The following table gives calculated values for the density of states near the Fermi level and formation energy of 15 crystals that contain sulfur. The calculations were carried out in Quantum ESPRESSO 7.5 with PBEsol.

```
crystal               DOS within 0.2 eV of the Fermi level (states/eV per atom)  formation energy (eV/atom)
NbSF2 (P4/mmm)                                                             0.46                     −2.0560
ScS (rock salt)                                                            0.50                     −2.0235
Ba2Co2S2OF2 (I4/mmm)                                                       0.45                     −1.9433
SrTi2SnS6 (P4/mmm)                                                         0.29                     −1.1666
BaPbSO6 (F-43m)                                                            1.27                     −1.1508
NbS (NiAs type)                                                            0.65                     −1.1245
NbPS (Immm)                                                                0.60                     −0.9587
Li2TaNbS6 (P4/m)                                                           0.20                     −0.9244
Cs2CrS2 (Ibam)                                                             0.53                     −0.8601
Ta4SeS (P4mm)                                                              0.53                     −0.5641
TaAsS4 (Cmmm)                                                              0.24                     −0.4518
AlCdAuS4 (R3m)                                                             0.44                     −0.3808
TlNi2S2 (I4/mmm)                                                           0.88                     −0.3698
CdCu4S5 (R3m)                                                              0.72                     −0.2561
VTl2CS (P-6m2)                                                             0.58                      0.2933
```

- Of the crystals in the table, BaPbSO6 has the highest density of states near the Fermi level, 1.27 states/eV per atom, and Li2TaNbS6 has the lowest, 0.20 states/eV per atom.
- For the crystals listed, formation energy and density of states near the Fermi level appear to be unrelated.
- A similar formation energy does not imply a similar density of states near the Fermi level, as SrTi2SnS6 (−1.1666 eV/atom, 0.29 states/eV per atom) and BaPbSO6 (−1.1508 eV/atom, 1.27 states/eV per atom) show.
- Of the crystals in the table, 3 contain tantalum. Their mean density of states near the Fermi level is 0.32 states/eV per atom, whereas the remaining crystals have a mean of 0.61 states/eV per atom.